A table of crystals of three elements with their band gap and maximum atomic spin moment

The table covers 9 crystals of three elements. Its columns give the band gap and maximum atomic spin moment, computed with PBEsol+U in SIESTA. Before these calculations, each crystal structure had been relaxed with PBEsol. The mean atomic mass is not a calculated result. It follows directly from the formula.

```
crystal             mean atomic mass (u)  band gap (eV)  max. spin moment of an atom (μB)
HfVO4 (Cm)                          48.9          1.369                               1.1
BaMnO3 (P6_3/mmc)                   48.1          1.462                               3.0
CrSnO4 (Cmmm)                       39.1          0.000                               2.3
ZnCr2O4 (I4_1/amd)                  33.3          2.471                               2.8
MnNiO3 (R3)                         32.3          1.660                               3.0
NaFeO2 (C2/m)                       27.7          1.252                               4.2
MgCoF4 (Cmmm)                       26.5          2.366                               2.7
MnAl2O4 (spinel)                    24.7          3.268                               4.6
Li2MnO2 (P-3m1)                     20.2          2.610                               4.6
```

For the 4 crystals that contain manganese, the maximum atomic spin moment averages 3.8 μB. For all the others it averages 2.6 μB. Here maximum atomic spin moment and mean atomic mass mostly move in opposite directions. A larger maximum atomic spin moment usually comes with a lower mean atomic mass. BaMnO3 and MgCoF4 break the pattern. With 3.0 μB against 2.7 μB, BaMnO3 has the larger maximum atomic spin moment. Its mean atomic mass of 48.1 u is higher than the 26.5 u of MgCoF4.